The table lists band gap, density and mean nearest-neighbour distance for 10 crystals of space group P-4m2 that contain sulfur, calculated with PBE in VASP.

```
crystal,band gap (eV),density (g/cm³),mean nearest-neighbour distance (Å)
Li2VS2,0.000,2.31,2.43
Be2SeS,2.515,3.37,2.16
Mg4Te3S,2.076,3.41,2.70
TiSnS4,0.000,3.91,2.45
ZrSnS4,0.000,4.24,2.53
Nb3SnS8,0.000,4.58,2.50
MgHgS2,1.078,4.82,2.50
Ni2SeS,0.000,5.43,2.21
ZnHgS2,0.466,5.87,2.43
ZrHf3S8,0.750,5.95,2.53
```

Of the crystals listed, ZrHf3S8 has the highest density (5.95 g/cm³) and Li2VS2 the lowest density (2.31 g/cm³). There is no evident relation between the mean nearest-neighbour distance and the density among the crystals listed. The mean nearest-neighbour distance of TiSnS4 (2.45 Å) is close to that of ZnHgS2 (2.43 Å), yet their density differs clearly, 3.91 g/cm³ against 5.87 g/cm³.